Each of the 8 titanium vacancies in the table has its defect formation energy, outward shift of the neighbours and maximum shift of a host atom listed, as calculated with SevenNet-0 in SevenNet 0.13.0.

| crystal | crystal structure | defect | defect formation energy (eV) | mean outward shift of neighbours (Å) | max. shift of a host atom (Å) |
|---|---|---|---|---|---|
| BaTiO3 | Amm2 | Ti vacancy, cell of 29 atoms | 13.38 | 0.25 | 0.38 |
| ZrTiC2 | R-3m | Ti vacancy, cell of 27 atoms | 7.73 | 0.12 | 0.14 |
| Ti2CN | R-3m | Ti vacancy, cell of 27 atoms | 5.28 | 0.07 | 0.09 |
| ZrTiN2 | R-3m | Ti vacancy, cell of 27 atoms | 3.44 | 0.15 | 0.15 |
| HfTi2N3 | I4/mmm | Ti vacancy, cell of 29 atoms | 3.38 | 0.09 | 0.12 |
| Ti4AlInN2 | P-6m2 | Ti vacancy (site 1 of 2), cell of 31 atoms | 3.31 | 0.08 | 0.09 |
| Ti2Nb2CN3 | Cmmm | Ti vacancy, cell of 31 atoms | 3.25 | 0.06 | 0.12 |
| ZrTi3Si8 | C222 | Ti vacancy (10-fold site), cell of 35 atoms | 3.11 | −0.03 | 0.11 |

The highest defect formation energy in the table belongs to the Ti vacancy in BaTiO3, at 13.38 eV. At the other end is the Ti vacancy in ZrTi3Si8, with 3.11 eV. In most pairs, the crystal with the larger outward shift of the neighbours also has the higher defect formation energy. An exception appears with the Ti vacancy in HfTi2N3 (outward shift of the neighbours 0.09 Å, defect formation energy 3.38 eV) and the Ti vacancy in Ti2CN (outward shift of the neighbours 0.07 Å, defect formation energy 5.28 eV): the crystal with the larger outward shift of the neighbours, the Ti vacancy in HfTi2N3, has the lower defect formation energy. Here the defects carry no charge, and their energies refer to exchange of atoms with the pure elements.